For 10 crystals of three elements, the minimum direct gaps were calculated with PBE+D2 using Quantum ESPRESSO 7.5, and the results are given below. These calculations start from structures relaxed with another method, PBE+D3(BJ). The mean atomic mass requires no calculation beyond the formula itself.

```
crystal           minimum direct gap (eV)  mean atomic mass (u)
AlBN2 (P-6m2)                        2.36                  16.5
ZrNCl (Pmmn)                         1.84                  46.9
ZrBrN (Pmmn)                         1.81                  61.7
SbSBr (Pnma)                         1.81                  77.9
Al2SeS (P2_1/m)                      1.69                  41.2
MoSeS (R3m)                          1.67                  69.0
SbSI (Pnma)                          1.66                  93.6
Mo4Se3S5 (Cm)                        1.31                  65.1
Mo2TeSe3 (P3m1)                      1.10                  92.7
ZnCd3Se4 (I-42m)                     0.67                  89.8
```

Of all entries, AlBN2 has the largest minimum direct gap, 2.36 eV, and ZnCd3Se4 the smallest, 0.67 eV. In this table, the mean atomic mass tends to fall as the minimum direct gap rises.

Against this tendency, SbSBr combines a larger minimum direct gap than Mo4Se3S5 (1.81 eV against 1.31 eV) with a mean atomic mass that is higher (77.9 u against 65.1 u). The tendency also fails for SbSI relative to ZnCd3Se4: despite a larger minimum direct gap (1.66 eV against 0.67 eV), SbSI shows a higher mean atomic mass, namely 93.6 u against 89.8 u. ZrNCl and SbSBr have nearly the same minimum direct gap, 1.84 eV and 1.81 eV, but clearly different mean atomic mass: 46.9 u against 77.9 u. For the 5 crystals that contain selenium, the mean minimum direct gap comes to 1.29 eV. The remaining crystals average 1.90 eV.